Listed below are 15 films that contain oxygen with their electron affinity, ionisation energy and mean nearest-neighbour distance, each worked out in the unnamed plane-wave code with HSE06.

| crystal | crystal structure | film | electron affinity (eV) | ionisation energy (eV) | mean nearest-neighbour distance (Å) |
|---|---|---|---|---|---|
| GeO2(10-11) | P3_121 | 10.3 Å | 6.2 | 8.60 | 1.702 |
| Pb3O4(100) | Pbam | 13.6 Å | 4.3 | 6.60 | 2.199 |
| Mn2As2O7(110) | C2/m | 10.4 Å | 3.7 | 7.01 | 1.757 |
| Ca2PtO4(100) | Pbam | 8.6 Å | 3.7 | 5.12 | 2.075 |
| NbBiO4(110) | Cmc2_1 | 11.3 Å | 3.4 | 7.32 | 1.966 |
| AlAgO2(10-10) | P6_3/mmc | 10.0 Å | 3.4 | 5.87 | 1.933 |
| SrCoGe2O6(001) | C2/c | 5.3 Å | 2.9 | 6.74 | 1.821 |
| ScTaO4(110) | P2/c | 3.7 Å | 2.6 | 7.93 | 1.937 |
| SrZnO2(010) | Pnma | 8.3 Å | 2.1 | 5.00 | 2.024 |
| CaMoO4(101) | I4_1/a | 14.2 Å | 2.0 | 7.27 | 1.860 |
| Sr2ZnCu2S2O2(100) | I4/mmm | 4.0 Å | 1.6 | 2.72 | 2.209 |
| Sr3SiO(001) | Pnma | 7.0 Å | 1.6 | 2.10 | 2.591 |
| Mg4VO5(001) | I4/m | 6.4 Å | 1.4 | 2.90 | 2.086 |
| Li2O(311) | antifluorite | 9.7 Å | 1.2 | 5.08 | 1.847 |
| SrCa4O5(010) | C2/m | 6.8 Å | 1.1 | 4.38 | 2.240 |

A larger mean nearest-neighbour distance mostly goes with a lower ionisation energy in this table, although the trend is not strict. Not every crystal fits, though. NbBiO4(110) has a larger mean nearest-neighbour distance than Li2O(311) (1.966 Å against 1.847 Å), yet a higher ionisation energy (7.32 eV against 5.08 eV). No crystal here goes above the ionisation energy of GeO2(10-11), which is 8.60 eV, or below that of Sr3SiO(001), which is 2.10 eV. Taking the 5 crystals that contain strontium on their own, their ionisation energy averages 4.19 eV. For the remaining crystals the mean is 6.37 eV.